Below are 9 crystals that contain manganese with their maximum zone-centre phonon frequency without LO shift, density and minimum optical phonon frequency. All values were calculated in VASP at the PBEsol level.

<table>
<tr><th>crystal</th><th>max. phonon at Γ, no LO shift (cm⁻¹)</th><th>density (g/cm³)</th><th>min. optical phonon at Γ (cm⁻¹)</th></tr>
<tr><td>ZrTiMn2O6 (R3)</td><td>626.1</td><td>5.1</td><td>150</td></tr>
<tr><td>NaLiMn3O6 (C2)</td><td>594.2</td><td>4.2</td><td>128</td></tr>
<tr><td>SmMn2Si2 (I4/mmm)</td><td>389.2</td><td>6.7</td><td>153</td></tr>
<tr><td>MnCdS2 (R3m)</td><td>305.3</td><td>4.2</td><td>49</td></tr>
<tr><td>MnCo3 (Cu3Au type)</td><td>286.1</td><td>9.5</td><td>231</td></tr>
<tr><td>Mn2CoAu (P4/mmm)</td><td>277.5</td><td>11.2</td><td>123</td></tr>
<tr><td>Mn2Au (I4/mmm)</td><td>271.6</td><td>11.7</td><td>118</td></tr>
<tr><td>MnAlPd2 (Heusler)</td><td>264.6</td><td>8.7</td><td>129</td></tr>
<tr><td>MnZn2Au (P4/mmm)</td><td>236.8</td><td>11.3</td><td>75</td></tr>
</table>

Mean density: 11.4 g/cm³ for the 3 crystals that contain gold, 6.4 g/cm³ for the rest. In crystals whose density is higher, the maximum zone-centre phonon frequency without LO shift is mostly lower. Against the trend, Mn2CoAu has a maximum zone-centre phonon frequency without LO shift of 277.5 cm⁻¹, higher than the 264.6 cm⁻¹ of MnAlPd2, even though its density of 11.2 g/cm³ is higher than the 8.7 g/cm³ of MnAlPd2.